For 20 crystals that contain aluminium, the table gives the Fermi velocity and density of states near the Fermi level as we calculate them with PBEsol, using FLEUR MaX-R8.1. We relax the crystal structures with PBE before these calculations. We take the mean atomic mass from the formula, not from the calculations.

```
crystal                mean Fermi velocity (×10⁵ m/s)  DOS within 0.2 eV of the Fermi level (states/eV per atom)  mean atomic mass (u)
MgAlAg2 (Heusler)                               12.94                                                       0.22                 66.76
AlP (WC type)                                   11.30                                                       0.31                 28.98
AlSn2 (I4/mmm)                                  10.77                                                       0.57                 88.13
GaAlSb2 (C2/m)                                   9.65                                                       0.35                 85.06
Al2CuAg (R3m)                                    9.14                                                       0.28                 56.34
AlTlSeS (P4/mmm)                                 8.10                                                       0.43                 85.60
AlAs (rock salt)                                 7.46                                                       0.42                 50.95
ScAl3 (Cu3Au type)                               6.96                                                       0.33                 31.48
TaAlSiC (R3m)                                    6.29                                                       0.27                 62.01
AlAgTe2 (R-3m)                                   5.22                                                       0.37                 97.51
AlRh (C2/m)                                      5.03                                                       0.51                 64.95
AlCu2Ru (F-43m)                                  4.83                                                       0.40                 63.79
HfAl (WC type)                                   3.77                                                       1.09                102.74
Zr3Al (Cu3Au type)                               3.21                                                       0.73                 75.16
La3Al (Cu3Au type)                               3.17                                                       1.36                110.93
TiAlNi2 (Heusler)                                3.05                                                       0.87                 48.06
AlCoCu (half-Heusler)                            2.58                                                       1.03                 49.82
TiAlIr (P3m1)                                    2.55                                                       1.04                 89.02
LuHfNbAl (Pmm2)                                  2.54                                                       1.29                118.34
TiAlCo (P3m1)                                    1.44                                                       1.07                 44.59
```

Of all entries, MgAlAg2 shows the highest Fermi velocity (12.94 ×10⁵ m/s) and TiAlCo the lowest Fermi velocity (1.44 ×10⁵ m/s). We see Fermi velocity and density of states near the Fermi level move in opposite directions in most rows: a crystal with a higher Fermi velocity usually has a lower density of states near the Fermi level. AlSn2 and TaAlSiC go against this tendency: AlSn2 has the higher Fermi velocity (10.77 ×10⁵ m/s against 6.29 ×10⁵ m/s), yet its density of states near the Fermi level is higher, 0.57 states/eV per atom against 0.27 states/eV per atom. The comparison of AlTlSeS with AlAgTe2 gives a further exception. Although AlTlSeS has the higher Fermi velocity, with 8.10 ×10⁵ m/s against 5.22 ×10⁵ m/s, its density of states near the Fermi level (0.43 states/eV per atom) is higher than the value for AlAgTe2 (0.37 states/eV per atom). The Fermi velocity of Zr3Al is 3.21 ×10⁵ m/s and that of La3Al is 3.17 ×10⁵ m/s, almost the same, yet the density of states near the Fermi level differs clearly, 0.73 states/eV per atom against 1.36 states/eV per atom.